Formation energy and longitudinal speed of sound of crystals that contain tantalum

Calculated values of the formation energy and longitudinal speed of sound for 7 crystals that contain tantalum are collected in the table. The calculations used BEEF-vdW in VASP 6.6.1.

\begin{tabular}{lrrr}
\hline
crystal & structure & formation energy (eV/atom) & longitudinal speed of sound (km/s) \\
\hline
TaPd & P4/mmm & -0.23 & 4.509 \\
TaPt & P4/mmm & -0.59 & 4.530 \\
TaSi3Ge4 & P-43m & 0.43 & 4.569 \\
TaRh & P4/mmm & -0.45 & 4.855 \\
TaCuRu2 & Heusler & -0.10 & 5.046 \\
Ta3VC4 & Pm-3m & -0.56 & 6.905 \\
TaV3C4 & Pm-3m & -0.47 & 8.477 \\
\hline
\end{tabular}

Of all the crystals listed, TaSi3Ge4 has the highest formation energy (0.43 eV/atom) and TaPt the lowest (−0.59 eV/atom). Sorting by formation energy does not bring the longitudinal speed of sound into any recognisable order for this set.